Here are 14 crystals of four elements with their density and mean nearest-neighbour distance. None of these numbers were measured. They come from PET-OMat-S calculations run in UPET. The mean atomic mass is simply worked out from the chemical formula, not from the calculations.

```
crystal      structure  density (g/cm³)  mean nearest-neighbour distance (Å)  mean atomic mass (u)
In4As2PN            P1            5.450                               2.4145                    82
Cu2ZnSnSe4        Amm2            5.440                               2.4503                    78
Hf4Al6CuAu        C2/m            9.216                               2.7185                    95
Ni2Pt2SiGe3       I4mm           10.738                               2.4660                    94
ZrTiPb2O6         Amm2            7.524                               2.0405                    65
YAlAsP             R3m            3.433                               2.5417                    55
Li2Cd2PN           R3m            4.888                               2.3613                    47
LaNiSnH2      P6_3/mmc            7.143                               2.0018                    64
TiMn2SnO6           R3            5.181                               2.0169                    37
TaNbV2O8          Immm            6.021                               2.0048                    42
NaLiI6O16          P-4            4.441                               1.8911                    44
LiFe6Si3Ge         R3m            6.246                               2.4070                    45
Ba2VInO6        P4/mmm            6.251                               2.1627                    54
Li2FeCo3O8         R3m            4.648                               1.8839                    27
```

Hf4Al6CuAu has the largest mean nearest-neighbour distance in the table, at 2.7185 Å. Li2FeCo3O8 has the smallest, at 1.8839 Å. In most cases, the crystal with the higher mean atomic mass also has the larger mean nearest-neighbour distance. The tendency does not hold for LaNiSnH2 and LiFe6Si3Ge. With 64 u against 45 u, LaNiSnH2 has the higher mean atomic mass, but with 2.0018 Å against 2.4070 Å, its mean nearest-neighbour distance is smaller.